The table below lists the calculated mean nearest-neighbour distance, density and lattice parameter c of 6 crystals with the hcp structure. All values were obtained with TM in VASP.

```
crystal,mean nearest-neighbour distance (Å),density (g/cm³),c (Å)
In,3.250,7.605,5.2467
Ti,2.865,4.637,4.6290
Nb,2.860,8.426,5.1709
Ir,2.708,22.568,4.4111
Cu,2.519,9.312,4.1111
Co,2.447,9.365,3.9844
```

There is a general tendency for the mean nearest-neighbour distance to be larger in crystals whose lattice parameter c is larger. Against this trend, Nb has a larger lattice parameter c than Ti (5.1709 Å versus 4.6290 Å), and still the mean nearest-neighbour distance of Nb is smaller: 2.860 Å against 2.865 Å.